## Calculated band gap and surface energy for films with (100) faces that contain sulfur

Using r2SCAN in GPAW 26.7.0, the band gap and surface energy were calculated for 14 films with (100) faces that contain sulfur, and the results are tabulated below.

| crystal | crystal structure | film | band gap (eV) | surface energy (J/m²) |
|---|---|---|---|---|
| CsCSN(100) | Pnma | 15.9 Å | 4.8 | 0.1 |
| Zn2CdS3(100) | Cmc2_1 | 5.9 Å | 3.1 | 0.5 |
| MgCd2S3(100) | Pmn2_1 | 4.1 Å | 2.9 | 0.5 |
| Cs2S3(100) | Cmc2_1 | 7.6 Å | 2.0 | 0.2 |
| ZnCd2SeS2(100) | I-4m2 | 8.1 Å | 1.9 | 0.4 |
| ZrS2(100) | Pca2_1 | 9.6 Å | 1.5 | 1.0 |
| ZrHfS4(100) | I-4m2 | 10.1 Å | 1.3 | 0.3 |
| BaTeS2(100) | P-42_1m | 3.6 Å | 1.2 | 0.5 |
| BaZrS3(100) | Pnma | 3.5 Å | 1.0 | 0.9 |
| FeS2(100) | Pnnm | 4.4 Å | 0.0 | 2.1 |
| Pd4S(100) | P-42_1c | 7.7 Å | 0.0 | 1.3 |
| OsS2(100) | Pnnm | 18.0 Å | 0.0 | 2.2 |
| SnPbTeS(100) | Pmmn | 6.5 Å | 0.0 | 0.5 |
| ZrSiS(100) | P4/nmm | 8.9 Å | 0.0 | 1.8 |

The mean band gap is 2.6 eV over the 3 crystals that contain cadmium and 1.1 eV over the remainder. Where the band gap is larger, the surface energy is mostly lower. For Zn2CdS3(100) and ZrHfS4(100) the order is different: Zn2CdS3(100) has the larger band gap (3.1 eV versus 1.3 eV), while its surface energy (0.5 J/m²) is higher than that of ZrHfS4(100) (0.3 J/m²).